Calculations with MACE-MPA-0 in MACE supplied the bulk modulus, volume per atom and formation energy shown for the 9 crystals that contain sulfur in this table.

```
crystal        structure  bulk modulus (GPa)  volume per atom (Å³)  formation energy (eV/atom)
SnPb4Se2S3        I4/mmm                  47                28.089                      -0.519
Mg8Hg4TeSe4S7       P3m1                  46                26.621                      -0.924
Zn3HgTeS3             Cm                  49                23.934                      -0.505
Mg2AlAgS4          I-42m                  58                22.401                      -1.103
Zn4CdSeS4            R3m                  61                22.061                      -0.741
MgZn7S8             P3m1                  67                20.615                      -0.885
HfMnCu2S4          I-42m                  70                20.604                      -0.768
Ta5NbV2S12          P321                 101                17.496                      -1.137
Cd2SeSO8            Amm2                  51                14.604                      -1.285
```

No crystal here exceeds Ta5NbV2S12 in bulk modulus, and none falls below Mg8Hg4TeSe4S7, whose value of 46 GPa compares with 101 GPa for Ta5NbV2S12. There is a broad tendency for the volume per atom to move opposite to the bulk modulus, so that a higher bulk modulus mostly comes with a smaller volume per atom. Compare MgZn7S8 with Cd2SeSO8. The former has the higher bulk modulus, 67 GPa against 51 GPa, but its volume per atom is larger, 20.615 Å³ against 14.604 Å³.